Table of computed defect formation energy and maximum shift of a host atom for point defects in crystals that contain lead

For 14 point defects in crystals that contain lead, the table reports the defect formation energy and maximum shift of a host atom. All entries come from PET-OMat-S calculations that we run in UPET.

<table>
<tr><th>crystal</th><th>crystal structure</th><th>defect</th><th>defect formation energy (eV)</th><th>max. shift of a host atom (Å)</th></tr>
<tr><td>Mg2SnPbSe4</td><td>Pmm2</td><td>Se vacancy (site 1 of 4), cell of 31 atoms</td><td>2.68</td><td>0.434</td></tr>
<tr><td>Ta6GaPb</td><td>Pm-3</td><td>Pb vacancy, cell of 31 atoms</td><td>1.97</td><td>0.121</td></tr>
<tr><td>InPt5Pb</td><td>P4/mmm</td><td>In-on-Pt antisite (12-fold site), cell of 28 atoms</td><td>−0.11</td><td>0.117</td></tr>
<tr><td>SnPb6Se6S</td><td>R3m</td><td>Pb vacancy (site 4 of 6), cell of 41 atoms</td><td>1.28</td><td>0.138</td></tr>
<tr><td>Zn3Sn2PbP6</td><td>P-4m2</td><td>P interstitial, cell of 25 atoms</td><td>1.22</td><td>1.661</td></tr>
<tr><td>YMgAuPb</td><td>I-4m2</td><td>Au-on-Pb antisite, −1% biaxial strain in the (001) plane, cell of 32 atoms</td><td>−1.16</td><td>0.141</td></tr>
<tr><td>PbGeO3</td><td>R3c</td><td>Ge vacancy, cell of 29 atoms</td><td>4.71</td><td>0.649</td></tr>
<tr><td>Sn3PbSe4</td><td>Pm-3m</td><td>Se-on-Pb antisite, cell of 32 atoms</td><td>2.34</td><td>0.097</td></tr>
<tr><td>Sn3Pb3Se5S</td><td>P3m1</td><td>Sn vacancy (site 2 of 3), cell of 35 atoms</td><td>0.78</td><td>0.199</td></tr>
<tr><td>Pb5Se2S3</td><td>R-3m</td><td>S interstitial, cell of 31 atoms</td><td>1.20</td><td>1.019</td></tr>
<tr><td>GaPb3</td><td>P6_3/mmc</td><td>Ga vacancy, cell of 23 atoms</td><td>0.16</td><td>0.037</td></tr>
<tr><td>SrCa6Pb</td><td>P4/mmm</td><td>Pb interstitial, cell of 33 atoms</td><td>−0.76</td><td>0.945</td></tr>
<tr><td>Sn4PbTe5</td><td>I4/mmm</td><td>Sn vacancy (site 2 of 2), cell of 29 atoms</td><td>0.87</td><td>0.163</td></tr>
<tr><td>SnPbTe2</td><td>P4/nmm</td><td>Pb-on-Te antisite (next to 5 Pb and 1 Sn), cell of 32 atoms</td><td>1.90</td><td>0.091</td></tr>
</table>

In this set, the defect formation energy does not follow the maximum shift of a host atom in any evident way. The table spans maximum shift of a host atom values between 0.037 Å, for the Ga vacancy in GaPb3, and 1.661 Å, for the P interstitial in Zn3Sn2PbP6.

Defect energies refer to neutral defects, with atoms exchanged with the pure elements.